### Computed minimum direct gap and volume per atom of crystals that contain titanium

Using SIESTA with LDA+U, we computed the minimum direct gap and volume per atom of 10 crystals that contain titanium. The results are listed in the table. Unlike the other columns, the mean atomic mass did not come from the calculations, since it follows from the formula alone.

\begin{tabular}{lrrrr}
\hline
crystal & structure & minimum direct gap (eV) & volume per atom (Å³) & mean atomic mass (u) \\
\hline
TiO2 & fluorite & 2.24 & 9.159 & 26.6 \\
TiO2 & rutile & 2.11 & 10.349 & 26.6 \\
BaSr2Ti3O9 & P4/mmm & 2.48 & 11.959 & 40.0 \\
Ca2TiSnO6 & Amm2 & 3.53 & 12.235 & 34.3 \\
Sr2TiSnO6 & I4/m & 3.05 & 12.367 & 43.8 \\
ZrTi2Pb3O9 & P4mm & 2.09 & 12.739 & 63.5 \\
Ba2HfTiO6 & Fm-3m & 2.64 & 13.167 & 59.7 \\
CaTiPb2O6 & P4mm & 1.78 & 13.420 & 59.8 \\
TiPb3O5 & I4/mcm & 1.53 & 14.839 & 83.3 \\
TiSiO4 & I-4 & 4.48 & 20.584 & 23.3 \\
\hline
\end{tabular}

- TiSiO4 had the largest minimum direct gap of all the crystals, 4.48 eV, whereas the minimum direct gap of TiPb3O5 was the smallest, 1.53 eV.
- When the crystals were compared, those with a higher mean atomic mass mostly had a smaller minimum direct gap.
- The trend was broken by Sr2TiSnO6 and TiO2 (rutile): although the mean atomic mass of Sr2TiSnO6 (43.8 u) was higher than that of TiO2 (rutile) (26.6 u), its minimum direct gap (3.05 eV) was larger than that of TiO2 (rutile) (2.11 eV).
- For the 3 crystals that contain lead, the mean minimum direct gap came to 1.80 eV, compared with 2.93 eV for all the others.